# Band gaps of crystals of space group C2/m

For 12 crystals of space group C2/m we calculated the band gaps with HSE06 in VASP 6.6.1, and the table collects those values. One thing to keep in mind: the structures were relaxed beforehand with a different method, PBEsol. You get the mean atomic mass straight from the formula, so it isn't a calculated result.

| crystal | mean atomic mass (u) | band gap (eV) |
|---|---|---|
| Sc2Ti2O7 | 27.1 | 5.32 |
| MgNb2O6 | 34.0 | 5.49 |
| Sc2Ti2S7 | 37.3 | 1.44 |
| NbZn2AsO7 | 37.3 | 4.83 |
| NaCo2AgO4 | 39.1 | 3.31 |
| Li2NbBiO6 | 41.2 | 3.09 |
| TaPO5 | 41.7 | 5.69 |
| LaCO | 55.6 | 4.38 |
| Ba4Mg2P3Cl3 | 66.4 | 0.68 |
| Sc2Ti2Se7 | 67.1 | 0.93 |
| Ge3Bi2Te3Se3 | 114.1 | 0.00 |
| Pb7TeSe6 | 146.6 | 0.75 |

Among these crystals, TaPO5 has the largest band gap, 5.69 eV, while Ge3Bi2Te3Se3 has the smallest, 0.00 eV. If you sort by mean atomic mass, the band gap mostly goes down, so a higher mean atomic mass tends to come with a smaller band gap. Not every crystal fits, though. TaPO5 has a mean atomic mass of 41.7 u against 37.3 u for Sc2Ti2S7, but its band gap, at 5.69 eV, is larger than the 1.44 eV of Sc2Ti2S7. Compare Li2NbBiO6 and TaPO5. Their mean atomic mass is nearly the same, 41.2 u and 41.7 u, but their band gap differs clearly, 3.09 eV against 5.69 eV. Take the 7 crystals that contain oxygen. Their mean band gap is 4.59 eV. For the remaining crystals it's 0.76 eV.